## The minimum direct gaps of crystals of two elements

For 10 crystals of two elements I calculated the minimum direct gaps with revPBE, using VASP, and the following table sets out the results. Before these calculations, the structures had been relaxed with another method, namely PBE. Unlike the other values, the mean atomic mass follows from the chemical formula and not from the calculations.

```
crystal  structure  minimum direct gap (eV)  mean atomic mass (u)
SiGe          Pmma                    0.650                  50.4
Si5Ge3        P3m1                    0.341                  44.8
FeSi         P2_13                    0.176                  42.0
ZrO2        Pca2_1                    3.999                  41.1
Nb2O5         Cmmm                    2.050                  38.0
Al2O3          R-3                    5.669                  20.4
Al2O3         R-3c                    5.818                  20.4
Al2O3         C2/m                    4.719                  20.4
Al2O3          R3m                    3.998                  20.4
Si3N4       P6_3/m                    4.499                  20.0
```

- If we sort the table by minimum direct gap, FeSi comes at one end with 0.176 eV and Al2O3 (R-3c) at the other with 5.818 eV.
- On the whole, crystals with a larger minimum direct gap have a lower mean atomic mass, though the rule is not strict.
- I would point to Al2O3 (R-3c) and Si3N4 as a case that goes against this. Although Al2O3 (R-3c) has the larger minimum direct gap (5.818 eV, compared with 4.499 eV), its mean atomic mass (20.4 u) is higher than that of Si3N4 (20.0 u).
- For ZrO2 and Al2O3 (R3m) the minimum direct gap is nearly the same, 3.999 eV and 3.998 eV, whereas the mean atomic mass is clearly different, 41.1 u and 20.4 u.